## Distance to the site's neighbours and density of states near the Fermi level of germanium-doped crystals

Here are 10 germanium-doped crystals, and for each one we've got the distance to the site's neighbours and density of states near the Fermi level, computed with PBEsol using Quantum ESPRESSO 7.5.

```
crystal   crystal structure                                                               defect  mean distance to neighbours (Å)  DOS within 0.4 eV of the Fermi level (states/eV per atom)
AlRu                   R-3m  Ge-doped, −1.5% biaxial strain in the (111) plane, cell of 32 atoms                             2.53                                                      0.681
Ti3IrSi4                 Pm                                           Ge-doped, cell of 32 atoms                             2.58                                                      0.563
YRu2Si2              I4/mmm                                           Ge-doped, cell of 25 atoms                             2.44                                                      0.521
VO2                P4_2/mnm                                           Ge-doped, cell of 24 atoms                             1.90                                                      0.485
CaAl2           cubic Laves                                           Ge-doped, cell of 24 atoms                             2.83                                                      0.481
InHgPt                 P3m1                                           Ge-doped, cell of 36 atoms                             2.57                                                      0.370
Na3In2Ag              Fd-3m                                           Ge-doped, cell of 24 atoms                             3.09                                                      0.341
Al3Ru2               I4/mmm                                           Ge-doped, cell of 25 atoms                             2.77                                                      0.298
Al3Pt2                P-3m1                                           Ge-doped, cell of 30 atoms                             2.82                                                      0.188
KInSn          half-Heusler                                           Ge-doped, cell of 24 atoms                             3.12                                                      0.159
```

The highest density of states near the Fermi level in the table belongs to Ge-doped AlRu, at 0.681 states/eV per atom, and the lowest to Ge-doped KInSn, at 0.159 states/eV per atom. Distance to the site's neighbours and density of states near the Fermi level mostly pull in opposite directions in this table. It doesn't hold for Ge-doped AlRu compared with Ge-doped VO2. Its distance to the site's neighbours is larger (2.53 Å against 1.90 Å), yet its density of states near the Fermi level, at 0.681 states/eV per atom, is higher than that of Ge-doped VO2, at 0.485 states/eV per atom. Likewise, for Ge-doped CaAl2 and Ge-doped Al3Ru2 the distance to the site's neighbours is larger for Ge-doped CaAl2 (2.83 Å vs. 2.77 Å), while the density of states near the Fermi level of Ge-doped CaAl2 is higher, 0.481 states/eV per atom against 0.298 states/eV per atom. Averaged over the 3 crystals that contain indium, density of states near the Fermi level comes to 0.290 states/eV per atom. For all the others it's 0.460 states/eV per atom. With distance to the site's neighbours at 2.83 Å and 2.82 Å, Ge-doped CaAl2 and Ge-doped Al3Pt2 are practically twins there, but not in density of states near the Fermi level, where they have 0.481 states/eV per atom and 0.188 states/eV per atom.